The table lists the calculated band gaps of 11 crystals that contain strontium, obtained at the LDA level with SIESTA. The atomic positions and cells came from an earlier relaxation with PBE. The mean atomic mass in the table was not a result of the calculations. It followed directly from the chemical formula. Band gaps calculated with LDA are usually smaller than measured ones.

| crystal | structure | mean atomic mass (u) | band gap (eV) |
|---|---|---|---|
| CsSrI2Cl | P4/mmm | 102.0 | 3.60 |
| SrZrGa2Ag2 | Imm2 | 89.0 | 0.00 |
| SrCu4As2 | R-3m | 70.2 | 0.00 |
| BaSrHf2O6 | Fm-3m | 67.8 | 3.43 |
| Sr2SnPbO6 | Fm-3m | 59.7 | 0.00 |
| SrZr2PbO6 | P4mm | 57.3 | 2.86 |
| SrRuS3 | cubic perovskite | 57.0 | 0.00 |
| Sr2H3I | P-3m1 | 50.9 | 1.71 |
| BaSrNb2O6 | P4/mmm | 50.7 | 0.00 |
| BaSrZr2O6 | Fm-3m | 50.3 | 3.04 |
| BaSrTi2O6 | Fm-3m | 41.7 | 1.67 |

In this table, the band gap and the mean atomic mass showed no clear relation to each other. The series BaSrTi2O6 1.67 eV, BaSrZr2O6 3.04 eV, BaSrHf2O6 3.43 eV replaced one element by the next one down its group, and the band gap rose with each step.